The following 19 crystals of two elements are shown with formation energy and transverse speed of sound. The calculations used LDA and were run in GPAW 26.7.0.

```
crystal     structure  formation energy (eV/atom)  transverse speed of sound (km/s)
AlRu        CsCl type                     -0.6192                               3.8
WMo         CsCl type                     -0.0143                               3.1
CdTe         wurtzite                     -0.3594                               1.6
YPd3       Cu3Au type                     -0.8920                               2.5
TaW2           I4/mmm                     -0.1207                               2.7
TiN         rock salt                     -2.1464                               6.1
LaZn        CsCl type                     -0.2625                               2.0
SiSe2           I-42d                     -0.3868                               1.9
Si5Sn            P3m1                      0.0987                               3.7
YZn         CsCl type                     -0.3624                               2.4
PtW              Pmma                     -0.2804                               2.8
Al2Pt    antifluorite                     -0.8872                               2.3
HfN         rock salt                     -2.1467                               3.5
VRu         CsCl type                     -0.1923                               2.9
VPd            P4/mmm                     -0.2317                               3.4
CuIr           P4/mmm                      0.3057                               2.2
AgMo3      Cu3Au type                      0.3513                               3.1
TaC         rock salt                     -0.6924                               4.0
Ni3Ru      Cu3Au type                      0.1466                               3.3
```

At 6.1 km/s, the transverse speed of sound of TiN is the highest here. The transverse speed of sound of CdTe, 1.6 km/s, is the lowest. No clear link between transverse speed of sound and formation energy appears in these data.